The table lists the distance to the site's neighbours and gap between filled and empty levels of 19 point defects in crystals that contain lutetium, as calculated at the r2SCAN level with the unnamed plane-wave code.

| crystal | crystal structure | defect | mean distance to neighbours (Å) | gap between filled and empty levels (eV) |
|---|---|---|---|---|
| LuTa2InO8 | P2 | Zr-doped, cell of 48 atoms | 2.1274 | 0.00 |
| RbLuSO | R3m | Cl-doped, cell of 28 atoms | 2.7605 | 0.00 |
| LuTlSe2 | R-3m | 7.14% P | 2.7554 | 0.00 |
| LuGaO3 | P6_3cm | Sn-doped, cell of 30 atoms | 2.2544 | 0.00 |
| LuYGa2O6 | Imm2 | 16.7% Cl | 2.6171 | 0.00 |
| LuAlGa2O6 | R3 | Mg-doped, cell of 40 atoms | 2.0595 | 0.00 |
| LuScAl2O6 | P-3m1 | F-doped, cell of 30 atoms | 1.8853 | 0.00 |
| LaLuY2O6 | P3m1 | Mg-doped, cell of 40 atoms | 2.4348 | 0.00 |
| Lu3GaO6 | R-3 | Pb-doped, cell of 40 atoms | 2.2702 | 0.36 |
| Lu4S5O | C2 | 20% As | 2.8651 | 0.40 |
| LuAsO4 | I4_1/amd | Mo-doped, cell of 48 atoms | 1.8208 | 0.46 |
| LuVO4 | I4_1/amd | 12.5% P | 2.1843 | 0.70 |
| Lu2TaNbO8 | P2 | Br-doped, cell of 24 atoms | 2.5659 | 0.77 |
| La2Lu2Y2O9 | P3m1 | F-doped, cell of 45 atoms | 2.3617 | 0.80 |
| LuYTa2O8 | C2 | 6.25% N | 1.9927 | 1.24 |
| LuScSi2O7 | C2 | N-doped, cell of 33 atoms | 1.7041 | 2.06 |
| NaLuS2 | R-3m | K-doped, cell of 28 atoms | 2.9881 | 2.68 |
| SrLu2O4 | Cmcm | Ca-doped, cell of 28 atoms | 2.4981 | 3.46 |
| LaLuF6 | P2/m | In-doped, cell of 32 atoms | 2.3062 | 6.10 |

No systematic dependence of the gap between filled and empty levels on the distance to the site's neighbours can be discerned from these data. Although Pb-doped Lu3GaO6 and In-doped LaLuF6 have almost equal distances to the site's neighbours (2.2702 Å and 2.3062 Å), a clear difference in the gap between filled and empty levels is found, with 0.36 eV against 6.10 eV.